Numerical results for crystals of space group Cm: Debye temperature, minimum optical phonon frequency, formation energy and shear modulus

The following table holds the Debye temperature, minimum optical phonon frequency, formation energy and shear modulus of 9 crystals of space group Cm. The values come from calculations in MACE with MACE-MPA-0.

| crystal | elastic Debye temperature (K) | min. optical phonon at Γ (cm⁻¹) | formation energy (eV/atom) | shear modulus (GPa) |
|---|---|---|---|---|
| ScGa5N6 | 563.9 | 122 | −0.693 | 84 |
| In2SiGeO7 | 450.4 | 96 | −2.097 | 52 |
| MnFe4Ni11 | 493.0 | 76 | −0.057 | 94 |
| Al5SbAs4 | 334.1 | 71 | −0.407 | 32 |
| Hf5Se3S | 243.5 | 71 | −1.030 | 42 |
| Ta3VN5 | 444.8 | 68 | −1.069 | 98 |
| CoNi2PdSi8 | 390.5 | 59 | −0.347 | 39 |
| Zr2Hf4P5C | 400.1 | 45 | −1.218 | 84 |
| BiSb3Te4Se2 | 130.9 | 39 | −0.221 | 10 |

Crystals with a higher shear modulus tend to have a higher Debye temperature. Ta3VN5 and ScGa5N6 depart from this tendency. The shear modulus of Ta3VN5 is higher (98 GPa against 84 GPa), but its Debye temperature is lower (444.8 K against 563.9 K). In the table, the shear modulus of Ta3VN5 (98 GPa) is the highest, and that of BiSb3Te4Se2 (10 GPa) the lowest.